The table lists the ionisation energy, electron affinity and band gap of 10 films that contain nitrogen. All values were calculated with r2SCAN+D3(BJ) in VASP. The structures come from an earlier relaxation with PBEsol.

| crystal | crystal structure | film | ionisation energy (eV) | electron affinity (eV) | band gap (eV) |
|---|---|---|---|---|---|
| Si2GeN4(010) | P2_1/m | 7.4 Å | 6.08 | 4.8 | 1.31 |
| AlN(10-10) | wurtzite | 5.4 Å | 5.92 | 2.9 | 3.03 |
| CdCN2(110) | I-42d | 3.4 Å | 5.57 | 2.7 | 2.88 |
| MgSnN2(11-20) | R3m | 3.4 Å | 5.56 | 4.1 | 1.46 |
| In3As2N(11-20) | P3m1 | 4.0 Å | 5.50 | 3.7 | 1.78 |
| Ga3AsPN(010) | Cm | 5.5 Å | 5.49 | 4.5 | 0.96 |
| InN(110) | zinc blende | 5.3 Å | 5.32 | 4.5 | 0.80 |
| CaGeN2(110) | I-42d | 7.7 Å | 4.72 | 2.3 | 2.39 |
| NaSnN(11-20) | P6_3mc | 8.3 Å | 3.55 | 2.8 | 0.74 |
| Ca2HN(10-10) | P-3m1 | 15.0 Å | 1.98 | 1.3 | 0.72 |

The largest value of the ionisation energy is 6.08 eV, for Si2GeN4(010). The smallest is 1.98 eV, for Ca2HN(10-10). Crystals with a higher ionisation energy mostly have a larger band gap.

The tendency does not hold for Si2GeN4(010) and CaGeN2(110). The ionisation energy of Si2GeN4(010) is higher (6.08 eV, against 4.72 eV for CaGeN2(110)). Its band gap is smaller (1.31 eV, against 2.39 eV). For CdCN2(110), the ionisation energy is 5.57 eV and the band gap is 2.88 eV. For In3As2N(11-20), they are 5.50 eV and 1.78 eV. So the ionisation energy matches closely, but the band gap clearly differs.